This table covers 6 films with (100) faces that contain tellurium. It gives their ionisation energy, electron affinity and mean nearest-neighbour distance, calculated with r2SCAN. The program was the unnamed code.

```
crystal          crystal structure   film  ionisation energy (eV)  electron affinity (eV)  mean nearest-neighbour distance (Å)
Zn4CdTeSe4(100)               Imm2  8.2 Å                    5.68                    3.67                                 2.45
Zn4CdTe4Se(100)               Imm2  6.4 Å                    5.57                    3.51                                 2.55
Cu2SnTe3(100)                 Imm2  4.3 Å                    4.66                    4.20                                 2.55
Ag2HgSiTe4(100)              I-42m  6.3 Å                    5.36                    4.14                                 2.57
ZrGeTe(100)                 P4/nmm  7.7 Å                    4.60                    4.37                                 2.79
ThGeTe(100)                 I4/mmm  4.2 Å                    4.95                    4.93                                 2.92
```

There is a positive tendency. Where the mean nearest-neighbour distance is larger, the electron affinity is mostly larger too. An exception: Zn4CdTe4Se(100) has a larger mean nearest-neighbour distance than Zn4CdTeSe4(100) (2.55 Å against 2.45 Å). Its electron affinity is smaller all the same (3.51 eV against 3.67 eV). ThGeTe(100) has the largest mean nearest-neighbour distance in the table, 2.92 Å. Zn4CdTeSe4(100) has the smallest mean nearest-neighbour distance, 2.45 Å.